The following table gives calculated bulk modulus, shear modulus, Debye temperature and elastic constant C44 for 11 crystals of space group P4/mmm. The calculations used PBE as implemented in VASP.

```
crystal    bulk modulus (GPa)  shear modulus (GPa)  elastic Debye temperature (K)  C44 (GPa)
CuAu                   140.95                   36                          214.5         55
TiCrCN                 242.33                  173                          870.2        166
HfAl2PbO6              193.42                  119                          564.3        131
SnPb3Te4                38.97                   25                          184.1         15
LaYAl2O6               196.60                  131                          707.1        146
RbKIBr                  11.05                    6                          129.6          4
RbKBr2                  14.85                    7                          142.2          3
AlMo3                  211.99                   76                          402.0         80
HfCrN2                 238.59                  159                          594.8        124
VMoC2                  320.09                  195                          800.2        159
Rb2Sn2O5                71.89                   35                          332.8         31
```

- TiCrCN shows the highest Debye temperature in the table (870.2 K), while RbKIBr shows the lowest Debye temperature (129.6 K).
- A higher Debye temperature tends to go with a higher elastic constant C44, although not in every case.
- RbKBr2 has a higher Debye temperature than RbKIBr (142.2 K against 129.6 K), yet its elastic constant C44 is lower, at 3 GPa against 4 GPa.